The values in the table below are the estimated Vickers hardness and volume per atom of 8 crystals of space group Cm, calculated with GFN1-xTB using tblite 0.8.0.

```
crystal        estimated Vickers hardness (GPa)  volume per atom (Å³)
Al2Ga3InAs5P                               3.99                  23.2
Al2In3AsP4                                 4.16                  24.0
Al3Ga3As4P2                                4.88                  22.4
Al4Ga3InAs2P6                              4.98                  22.4
Al2GaIn2P5                                 4.99                  23.3
Al4Ga4As5PN2                               5.22                  19.5
Al3Ga2InP6                                 5.39                  22.4
Al8AsP7                                    5.54                  21.4
```

The estimated Vickers hardness and the volume per atom broadly run against each other here, so that a higher estimated Vickers hardness usually comes with a smaller volume per atom. Al2GaIn2P5 and Al3Ga3As4P2 go against the trend. With an estimated Vickers hardness of 4.99 GPa, Al2GaIn2P5 lies above Al3Ga3As4P2 at 4.88 GPa, while its volume per atom is larger, at 23.3 Å³ against 22.4 Å³. Of all the crystals in the table, Al8AsP7 has the highest estimated Vickers hardness, at 5.54 GPa, while Al2Ga3InAs5P has the lowest, at 3.99 GPa. Keep in mind that these calculations say nothing about whether every one of these crystals can be made, and some are known only on paper.